MACE 0.3.16 was used with MACE-MPA-0+D3(BJ) to calculate the mean nearest-neighbour distance and surface energy of 9 films that contain sodium. The table gives the results.

\begin{tabular}{lrrrr}
\hline
crystal & crystal structure & film & mean nearest-neighbour distance (Å) & surface energy (J/m²) \\
\hline
NaLuO2(001) & I4\_1/amd & 10.1 Å & 2.207 & 1.26 \\
NaGeNO(100) & Pca2\_1 & 14.0 Å & 1.891 & 1.22 \\
NaMo3Se3(0001) & P6\_3/m & 4.5 Å & 2.633 & 1.13 \\
Na2PbO2(010) & P2\_12\_12\_1 & 13.5 Å & 2.234 & 0.85 \\
BaNaP(10-10) & P-62m & 20.4 Å & 3.032 & 0.81 \\
Na2S(110) & antifluorite & 9.3 Å & 2.758 & 0.64 \\
NaNO2(010) & Imm2 & 8.2 Å & 1.543 & 0.56 \\
NaAgO(110) & I4/mmm & 13.2 Å & 2.161 & 0.56 \\
K3Na2Cl5(010) & Immm & 12.1 Å & 2.944 & 0.24 \\
\hline
\end{tabular}

BaNaP(10-10) has the largest mean nearest-neighbour distance in the table, at 3.032 Å. NaNO2(010) has the smallest, at 1.543 Å. Here the mean nearest-neighbour distance does not follow the surface energy in any clear pattern.